Computed maximum gap near the Fermi level and defect formation energy for a set of oxygen interstitials in crystals that contain sulfur

For 14 oxygen interstitials in crystals that contain sulfur, the table reports maximum gap near the Fermi level and defect formation energy as obtained from calculations with r2SCAN. These calculations were carried out in VASP 6.6.1.

```
crystal,crystal structure,defect,max. gap near the Fermi level (eV),defect formation energy (eV)
Zn5Cd2Se2S5,R3m,"O interstitial, cell of 43 atoms",1.76,0.3
Zn2CdS3,I-4m2,"O interstitial, cell of 31 atoms",1.97,0.0
Zn2Cd2HgS5,R3m,"O interstitial, cell of 31 atoms",0.92,-0.1
Zn3CdSeS3,P3m1,"O interstitial, cell of 33 atoms",1.28,-0.1
ZnHgS2,R3m,"O interstitial, cell of 29 atoms",0.86,-0.3
Be4Se3S,P-43m,"O interstitial, cell of 65 atoms",2.73,-0.4
SnPb4Se3S2,R-3m,"O interstitial, cell of 31 atoms",0.35,-0.4
Pb2TeS,R-3m,"O interstitial, cell of 29 atoms",0.73,-0.4
MgIn2S4,spinel,"O interstitial, cell of 29 atoms",1.56,-0.5
Mg2SeS,R3m,"O interstitial, cell of 33 atoms",2.77,-0.7
MgCdS2,R-3m,"O interstitial, cell of 29 atoms",2.02,-0.8
Be4CdSe2S3,R3m,"O interstitial, cell of 31 atoms",1.97,-1.0
BaS2,C2/c,"O interstitial, cell of 25 atoms",1.77,-1.2
Y4Te4SeS,Imm2,"O interstitial, cell of 31 atoms",0.95,-3.9
```

The maximum gap near the Fermi level and the defect formation energy do not appear to be related in any clear way in these data. All defects considered here carry no charge. Atoms are exchanged with the pure elements in computing their energies.